## Table of formation energy and density of states near the Fermi level for crystals of four elements

This table holds 7 crystals of four elements. For each one it gives the formation energy and density of states near the Fermi level, as calculated with PBE in Quantum ESPRESSO 7.5.

| crystal | structure | formation energy (eV/atom) | DOS within 0.2 eV of the Fermi level (states/eV per atom) |
|---|---|---|---|
| Ni3GeS4O | P-6m2 | −0.229 | 0.705 |
| InNiAgPd | P3m1 | 0.036 | 0.617 |
| YScTi2O6 | P-3m1 | −3.164 | 0.479 |
| Al4CoRhIr2 | P4/mmm | −0.871 | 0.248 |
| Ca2TiTaO6 | P4/mmm | −2.972 | 0.220 |
| Cs2CdHgH6 | Fm-3m | 0.076 | 0.131 |
| In4AsP2N | R3m | −0.020 | 0.086 |

For these crystals, the formation energy and the density of states near the Fermi level do not seem to be related.